Using HSE06@PBE in GPAW, we calculated the band gap and ionisation energy of 7 films with (111) faces, and the results are listed below. Structure relaxation was done separately, with LDA, ahead of the calculations reported here.

| crystal | crystal structure | film | band gap (eV) | ionisation energy (eV) |
|---|---|---|---|---|
| Ag2O(111) | – | 8 Å, O at the surface | 1.520 | 5.972 |
| Cs2GeCl6(111) | Fm-3m | 11.4 Å | 3.580 | 7.510 |
| Cs2TeCl6(111) | Fm-3m | 5.8 Å | 3.379 | 6.423 |
| Ag6SO2(111) | – | 8 Å, S at the surface | 2.119 | 6.327 |
| CaF2(111) | fluorite | 9.2 Å | 8.854 | 9.847 |
| K2S(111) | antifluorite | 12.5 Å | 3.080 | 3.995 |
| K2Se(111) | antifluorite | 12.9 Å | 2.942 | 4.021 |

In most cases, the crystals with a higher ionisation energy also show a larger band gap. Exceptions exist. For Ag2O(111), the ionisation energy is 5.972 eV and the band gap 1.520 eV, for K2S(111) they are 3.995 eV and 3.080 eV, so the ionisation energy of Ag2O(111) is higher while its band gap is smaller. The largest band gap in the table belongs to CaF2(111) (8.854 eV). The smallest band gap belongs to Ag2O(111) (1.520 eV).